Computed ionisation energy and band gap of single layers

Let's look at 9 single layers. We use GPAW 26.7.0 with PBEsol+D3 to calculate their ionisation energy and band gap, and the table sums them up.

| crystal | ionisation energy (eV) | band gap (eV) |
|---|---|---|
| ZnO | 4.182 | 0.72 |
| SnSe2 | 5.935 | 0.73 |
| GaInSeS | 5.780 | 1.39 |
| SnS2 | 6.713 | 1.53 |
| GaTe | 5.353 | 1.57 |
| InTe | 5.476 | 1.71 |
| CdI2 | 6.189 | 2.39 |
| SnO | 5.560 | 2.99 |
| BN | 5.897 | 4.64 |

Knowing the ionisation energy of a crystal here tells us little about its band gap. Of all these crystals, ZnO shows the lowest ionisation energy at 4.182 eV, while SnS2 reaches 6.713 eV, the highest ionisation energy here. With 5.935 eV for SnSe2 and 5.897 eV for BN, the ionisation energy barely differs, yet we get 0.73 eV and 4.64 eV for the band gap.